**Calculated volume per atom, formation energy, band gap and density of states near the Fermi level of crystals of four elements**

For 11 crystals of four elements, the table gives volume per atom, formation energy, band gap and density of states near the Fermi level. The values come from optB88-vdW calculations that I run in SIESTA.

```json
[
  {"crystal": "ZrNbTe2S2 (P-6m2)", "volume per atom (Å³)": 24.6, "formation energy (eV/atom)": -0.9466, "band gap (eV)": 0.000, "DOS within 0.2 eV of the Fermi level (states/eV per atom)": 0.972},
  {"crystal": "Ga3SbAsP3 (Cm)", "volume per atom (Å³)": 23.4, "formation energy (eV/atom)": -0.1145, "band gap (eV)": 0.000, "DOS within 0.2 eV of the Fermi level (states/eV per atom)": 0.080},
  {"crystal": "Ni2Bi2Se3S3 (R3)", "volume per atom (Å³)": 23.2, "formation energy (eV/atom)": -0.2808, "band gap (eV)": 0.000, "DOS within 0.2 eV of the Fermi level (states/eV per atom)": 0.684},
  {"crystal": "TiSnAs2S2 (Imm2)", "volume per atom (Å³)": 21.2, "formation energy (eV/atom)": -0.5709, "band gap (eV)": 0.000, "DOS within 0.2 eV of the Fermi level (states/eV per atom)": 0.586},
  {"crystal": "Zn2Ni2SbAs (P4mm)", "volume per atom (Å³)": 15.4, "formation energy (eV/atom)": -0.0442, "band gap (eV)": 0.000, "DOS within 0.2 eV of the Fermi level (states/eV per atom)": 0.450},
  {"crystal": "TaWSi2Ge2 (P4/mmm)", "volume per atom (Å³)": 15.3, "formation energy (eV/atom)": -0.0638, "band gap (eV)": 0.000, "DOS within 0.2 eV of the Fermi level (states/eV per atom)": 0.269},
  {"crystal": "TaReMoP3 (Amm2)", "volume per atom (Å³)": 15.1, "formation energy (eV/atom)": -0.5317, "band gap (eV)": 0.000, "DOS within 0.2 eV of the Fermi level (states/eV per atom)": 0.441},
  {"crystal": "CaGeBN (P4/nmm)", "volume per atom (Å³)": 14.5, "formation energy (eV/atom)": -0.7184, "band gap (eV)": 0.000, "DOS within 0.2 eV of the Fermi level (states/eV per atom)": 0.142},
  {"crystal": "Ti3Ni3SiGe2 (P-6)", "volume per atom (Å³)": 13.8, "formation energy (eV/atom)": -0.6546, "band gap (eV)": 0.000, "DOS within 0.2 eV of the Fermi level (states/eV per atom)": 0.641},
  {"crystal": "AlNiRhIr (R3m)", "volume per atom (Å³)": 13.7, "formation energy (eV/atom)": -0.2478, "band gap (eV)": 0.000, "DOS within 0.2 eV of the Fermi level (states/eV per atom)": 1.337},
  {"crystal": "ScV2N2Cl (P-6m2)", "volume per atom (Å³)": 12.5, "formation energy (eV/atom)": -1.4981, "band gap (eV)": 0.000, "DOS within 0.2 eV of the Fermi level (states/eV per atom)": 0.752}
]
```

Of all the crystals here, ZrNbTe2S2 comes out with the largest volume per atom (24.6 Å³), while ScV2N2Cl has the smallest (12.5 Å³). Between the volume per atom and the formation energy, this table shows no clear relation. The crystals that contain sulfur (3 of them) have a mean volume per atom of 23.0 Å³, the others one of 15.5 Å³.